The mean nearest-neighbour distance, elastic constant C44 and elastic constant C12 of crystals of four elements

For 13 crystals of four elements, the mean nearest-neighbour distance, elastic constant C44 and elastic constant C12 given below were calculated with PET-OMat-S using UPET.

| crystal | mean nearest-neighbour distance (Å) | C44 (GPa) | C12 (GPa) |
|---|---|---|---|
| Hf2Ti2C3N (R-3m) | 2.2221 | 173.87 | 123.89 |
| Ti4NbCrN6 (P-3m1) | 2.1166 | 157.71 | 156.72 |
| Sc2V2CuPt (P4/mmm) | 2.7443 | 62.09 | 80.29 |
| Al2InP2N (I-4m2) | 2.2201 | 51.85 | 52.78 |
| YNbSN2 (P-6m2) | 2.2170 | 49.56 | 156.01 |
| Cd3CoAgRu3 (P4mm) | 2.7115 | 46.74 | 82.78 |
| MgCuPCl (P4/mmm) | 2.4364 | 40.12 | 80.07 |
| Mg2AlCuSe4 (I-42m) | 2.4702 | 28.49 | 44.08 |
| GeSnSeS (R3m) | 2.7189 | 27.35 | 21.53 |
| Mn2Cu2AsP (P4mm) | 2.3458 | 26.20 | 53.73 |
| BaLa3P3S (P-6m2) | 2.9512 | 18.51 | 74.32 |
| MgHg3Te2Se2 (P3m1) | 2.7579 | 11.16 | 30.58 |
| Li4InAuGe2 (R-3m) | 2.6834 | 5.70 | 29.31 |

The elastic constant C44 and the elastic constant C12 tend to rise together in this table. One departure from the trend concerns Al2InP2N and MgCuPCl. The elastic constant C44 is 51.85 GPa for Al2InP2N and 40.12 GPa for MgCuPCl, while the elastic constant C12 is 52.78 GPa and 80.07 GPa respectively, so the elastic constant C12 of Al2InP2N is lower.